Crystals that contain nickel: density and formation energy

The rows hold 9 crystals that contain nickel. Their density and formation energy are calculated values, obtained with PET-OMat-S in UPET. Mean atomic masses follow from the formulas. They are not results of the calculations.

| crystal | mean atomic mass (u) | density (g/cm³) | formation energy (eV/atom) |
|---|---|---|---|
| Al5CoNi2Ru (Pmm2) | 46 | 5.056 | −0.2254 |
| CeAl3NiPd (P6_3/mmc) | 64 | 6.190 | −0.6950 |
| Al3InCo2Ni2 (I4mm) | 54 | 7.003 | −0.4121 |
| AlNiAg (I4mm) | 65 | 7.610 | −0.2425 |
| Al2Ni5Pd (I4/mmm) | 57 | 7.910 | −0.4325 |
| NiCu3Ag2Sn2 (Pm) | 88 | 9.222 | 0.0226 |
| CoNi6Pt (Fm-3m) | 76 | 10.930 | −0.0172 |
| FeNi4Pd2Pt (Pmm2) | 87 | 11.369 | −0.0488 |
| NiPtRh2Pb8 (P422) | 176 | 12.647 | −0.0407 |

Sort the rows by formation energy, and the mean atomic mass mostly rises along with it. Al5CoNi2Ru breaks the tendency. With −0.2254 eV/atom, its formation energy is higher than the −0.6950 eV/atom of CeAl3NiPd. Its mean atomic mass of 46 u is lower than the 64 u of CeAl3NiPd. The 5 crystals that contain aluminium have a mean formation energy of −0.4015 eV/atom. The others average −0.0210 eV/atom.